Computed elastic constant C12, elastic constant C13 and shear modulus of selected crystals that contain silicon

Calculations were carried out with the unnamed plane-wave code at the PBEsol level for 11 crystals that contain silicon. The elastic constant C12, elastic constant C13 and shear modulus obtained are listed below.

```
crystal            C12 (GPa)  C13 (GPa)  shear modulus (GPa)
TiSiO4 (I-4m2)           128     155.33                   95
ThSiO4 (I4_1/amd)         51     123.59                   60
ScPdSi (P-62m)            79     118.01                   73
ZrTiSi (P4/nmm)          137      85.48                   68
Si5SnC6 (P3m1)           106      62.43                  157
TiSiS4 (I4_1/amd)         38      57.48                   46
Si3As3N (P6_3/m)          48      53.49                   32
Si11Pb (P3m1)             54      49.77                   42
Y2Sc2Si3 (P-6m2)          68      43.74                   23
HfNbSi2 (P4/mmm)         172      40.62                   53
Si3Ge3Sn2 (P3m1)          45      30.35                   38
```

A tendency is observed for the shear modulus to be higher where the elastic constant C13 is higher. ThSiO4 goes against this: its elastic constant C13 is higher than that of Si5SnC6 (123.59 GPa against 62.43 GPa), yet its shear modulus is lower (60 GPa against 157 GPa). Of all entries, Si5SnC6 has the highest shear modulus and Y2Sc2Si3 the lowest, with 157 GPa and 23 GPa respectively.